# Computed mean nearest-neighbour distance and layer spacing: sheets that contain molybdenum

VASP 6.6.1 calculations with PBE+D3(BJ) give the mean nearest-neighbour distance and layer spacing listed here for 15 sheets that contain molybdenum.

```
crystal                       form  mean nearest-neighbour distance (Å)  layer spacing (Å)
Mo2Te3Se                  2 layers                                 2.66            13.1412
Mo4Te5S3                  2 layers                                 2.56            12.8646
Mo2SeS3                   2 layers                                 2.42             6.1646
ZrMo2O8                   3 layers                                 1.79             5.9537
Mo3Se2S4                  2 layers                                 2.43             6.1875
W3MoS8                    2 layers                                 2.41             6.0559
WMoTeS3                   2 layers                                 2.45             6.4164
W2Mo2SeS7                 2 layers                                 2.41             6.1187
WMo3Te7Se                 2 layers                                 2.71            13.2935
MoTeSe     turned 180°, Te over Mo                                 2.60             6.6140
MoSe2      turned 180°, Se over Mo                                 2.53             6.3826
Mo2Se3S                   2 layers                                 2.46             6.3102
W2MoSe3S3                 2 layers                                 2.45             6.2875
MoSnSe2S2                 2 layers                                 2.48             5.8244
TaMo2SeS5                 2 layers                                 2.42             5.9634
```

Crystals with a larger mean nearest-neighbour distance mostly have a larger layer spacing as well. An exception: MoSnSe2S2 has a larger mean nearest-neighbour distance than Mo2SeS3 (2.48 Å against 2.42 Å), while its layer spacing is smaller (5.8244 Å against 6.1646 Å). WMo3Te7Se has the largest mean nearest-neighbour distance in the table, 2.71 Å, and ZrMo2O8 the smallest, 1.79 Å. With almost equal mean nearest-neighbour distance (2.56 Å and 2.53 Å), Mo4Te5S3 and MoSe2 still differ in layer spacing, at 12.8646 Å and 6.3826 Å.